Density of states near the Fermi level, defect formation energy and maximum shift of a host atom computed for a set of cobalt interstitials

This table collects calculated density of states near the Fermi level, defect formation energy and maximum shift of a host atom for 7 cobalt interstitials, obtained with PBEsol in the unnamed plane-wave code.

```
crystal     crystal structure                             defect  DOS within 0.4 eV of the Fermi level (states/eV per atom)  defect formation energy (eV)  max. shift of a host atom (Å)
InN                 rock salt  Co interstitial, cell of 33 atoms                                                       0.22                          3.81                           0.34
CoNiIrSi6                Imm2  Co interstitial, cell of 37 atoms                                                       0.25                         −0.19                           0.12
CoSi2                fluorite  Co interstitial, cell of 25 atoms                                                       0.35                         −0.51                           0.09
CoNi3MoSi7                R3m  Co interstitial, cell of 37 atoms                                                       0.40                         −0.82                           2.40
CoAu5Sn6                P-3m1  Co interstitial, cell of 37 atoms                                                       0.47                          0.07                           0.14
CoNi2S4                spinel  Co interstitial, cell of 29 atoms                                                       0.52                          0.14                           0.28
Co9Ge4B2                I-42m  Co interstitial, cell of 31 atoms                                                       0.95                          1.14                           0.29
```

Of all entries, the Co interstitial in Co9Ge4B2 has the highest density of states near the Fermi level (0.95 states/eV per atom) and the Co interstitial in InN the lowest density of states near the Fermi level (0.22 states/eV per atom). Sorting by the defect formation energy gives no clear order in the density of states near the Fermi level. Crystals that contain silicon, 3 in number, have a mean density of states near the Fermi level of 0.33 states/eV per atom, while the rest average 0.54 states/eV per atom.